### Effective electron mass, effective hole mass, formation energy and mean nearest-neighbour distance of crystals of space group R3m that contain phosphorus

The table below lists the effective electron mass, effective hole mass, formation energy and mean nearest-neighbour distance of 7 crystals of space group R3m that contain phosphorus, as calculated with vdW-DF-C09 in SIESTA.

```json
[
  {"crystal": "Al7As3P4", "electron mass (mₑ)": 0.34, "hole mass (mₑ)": 0.376, "formation energy (eV/atom)": -0.54, "mean nearest-neighbour distance (Å)": 2.411},
  {"crystal": "Al5As2P3", "electron mass (mₑ)": 0.33, "hole mass (mₑ)": 0.350, "formation energy (eV/atom)": -0.54, "mean nearest-neighbour distance (Å)": 2.406},
  {"crystal": "Ga7As3P4", "electron mass (mₑ)": 0.07, "hole mass (mₑ)": 0.160, "formation energy (eV/atom)": -0.34, "mean nearest-neighbour distance (Å)": 2.404},
  {"crystal": "Ga5As2P3", "electron mass (mₑ)": 0.07, "hole mass (mₑ)": 0.148, "formation energy (eV/atom)": -0.35, "mean nearest-neighbour distance (Å)": 2.399},
  {"crystal": "AlGa4P5", "electron mass (mₑ)": 0.34, "hole mass (mₑ)": 0.218, "formation energy (eV/atom)": -0.42, "mean nearest-neighbour distance (Å)": 2.377},
  {"crystal": "InBSbP", "electron mass (mₑ)": 0.33, "hole mass (mₑ)": 0.150, "formation energy (eV/atom)": 0.13, "mean nearest-neighbour distance (Å)": 2.213},
  {"crystal": "GaBP2", "electron mass (mₑ)": 0.31, "hole mass (mₑ)": 0.266, "formation energy (eV/atom)": -0.16, "mean nearest-neighbour distance (Å)": 2.087}
]
```

As a rule, those crystals whose mean nearest-neighbour distance is larger have a formation energy that is lower. An exception is Ga7As3P4 compared with AlGa4P5. Its mean nearest-neighbour distance is larger: 2.404 Å versus 2.377 Å. Its formation energy is higher: -0.34 eV/atom versus -0.42 eV/atom. The mean nearest-neighbour distance is largest for Al7As3P4, with 2.411 Å, and smallest for GaBP2, with 2.087 Å.